# Computed values of lattice parameter c, elastic constant C44 and volume per atom for crystals with the rutile structure

Calculated values of lattice parameter c, elastic constant C44 and volume per atom are given below for 7 crystals with the rutile structure. All were obtained with PET-OMAD-S using UPET.

```
crystal,c (Å),C44 (GPa),volume per atom (Å³)
HfO2,3.2014,99.9,12.375
SnO2,3.2121,87.5,12.180
IrO2,3.1536,113.8,10.524
RuO2,3.1006,103.3,10.292
GeO2,2.8839,145.7,9.418
SiO2,2.6806,236.2,7.864
BeH2,2.3013,50.9,5.568
```

The lattice parameter c is mostly larger where the volume per atom is larger. An exception is formed by HfO2 and SnO2: the volume per atom of HfO2 (12.375 Å³) is larger than that of SnO2 (12.180 Å³), yet its lattice parameter c (3.2014 Å) is smaller than that of SnO2 (3.2121 Å).